My calculations with r2SCAN in GPAW 26.7.0 gave the mean nearest-neighbour distance and electron affinity of the 18 sheets that contain sulfur shown in the table.

\begin{tabular}{lrr}
\hline
crystal & mean nearest-neighbour distance (Å) & electron affinity (eV) \\
\hline
Pb8SeS7 & 2.671 & 2.59 \\
HfSnSe3S & 2.621 & 6.15 \\
ZrHf3SeS7 & 2.556 & 5.10 \\
NbS2I2 & 2.494 & 4.04 \\
Zr3PtSeS7 & 2.484 & 5.52 \\
ZrPtSe2S2 & 2.469 & 5.13 \\
HfPtSe2S2 & 2.469 & 5.14 \\
Pt2SnSe4S2 & 2.468 & 4.35 \\
TaReSe2S2 & 2.441 & 4.41 \\
ZrTiPtS6 & 2.435 & 5.29 \\
PtSnS4 & 2.426 & 4.96 \\
TiS2 & 2.425 & 5.77 \\
Mo2SeS3 & 2.424 & 4.32 \\
WMoSeS3 & 2.423 & 4.12 \\
VSeS & 2.407 & 5.46 \\
NbS2Br2 & 2.398 & 4.03 \\
Al3Se2S & 2.395 & 3.83 \\
PtS2 & 2.389 & 4.62 \\
\hline
\end{tabular}

For these crystals, knowing the mean nearest-neighbour distance does not tell me much about the electron affinity. The mean electron affinity is 5.46 eV among the 3 crystals that contain hafnium and 4.56 eV among those that do not.

I found the largest electron affinity for HfSnSe3S, at 6.15 eV, while the smallest belongs to Pb8SeS7, at 2.59 eV. I found that VSeS and NbS2Br2 are very close in mean nearest-neighbour distance, with 2.407 Å and 2.398 Å, while the electron affinity is 5.46 eV for the first and 4.03 eV for the second.